# Computed mean nearest-neighbour distance and formation energy for crystals that contain zinc

We calculated the mean nearest-neighbour distance and formation energy of 12 crystals that contain zinc with PET-OMat-S in UPET 0.3.1, and the results are listed below.

```
crystal,mean nearest-neighbour distance (Å),formation energy (eV/atom)
K4ZnP2 (R-3m),2.8517,-0.42
Zn5Si (R32),2.6145,0.13
LuYZn17 (R3m),2.6255,-0.22
Zn8Au5 (I-43m),2.6674,-0.18
ZnGaHgBi2 (P2/m),2.9161,0.18
YZn2 (cubic Laves),2.8936,-0.36
MgZn3Se2S2 (P3m1),2.4051,-0.87
ZnHgBiI (P3m1),2.8056,-0.12
Ba2ZnBi2 (Ibam),3.1121,-0.73
Zn4Cd4Te5Se3 (Pm),2.6227,-0.52
ZnTlPt2 (P4/mmm),2.7558,-0.19
ZnSnSeS (P3m1),2.5278,-0.46
```

The mean nearest-neighbour distance ranges from 2.4051 Å for MgZn3Se2S2 up to 3.1121 Å for Ba2ZnBi2. Sorting by formation energy leaves the mean nearest-neighbour distance scattered without a clear pattern.